### Calculated elastic constant C44, longitudinal speed of sound, elastic constant C33 and volume per atom of crystals of space group R3m

Below are the elastic constant C44, longitudinal speed of sound, elastic constant C33 and volume per atom of 6 crystals of space group R3m. All values were calculated with r2SCAN in the unnamed code.

| crystal | C44 (GPa) | longitudinal speed of sound (km/s) | C33 (GPa) | volume per atom (Å³) |
|---|---|---|---|---|
| TaSiC2 | 62 | 6.7 | 403.4 | 12.260 |
| GeTe | 27 | 3.3 | 30.3 | 27.985 |
| KClO3 | 15 | 3.7 | 16.8 | 16.192 |
| Pb4TeSe3 | 15 | 2.6 | 38.6 | 31.428 |
| HgCdTe2 | 12 | 3.0 | 66.3 | 35.379 |
| MgHgTe2 | 12 | 3.1 | 61.5 | 34.618 |

On the whole, the volume per atom fell as the elastic constant C44 rose, though not in every case. GeTe and KClO3 went against this. GeTe had the higher elastic constant C44, 27 GPa against 15 GPa, but its volume per atom, 27.985 Å³, was larger than the 16.192 Å³ of KClO3. Of all entries, the volume per atom was largest for HgCdTe2 (35.379 Å³) and smallest for TaSiC2 (12.260 Å³).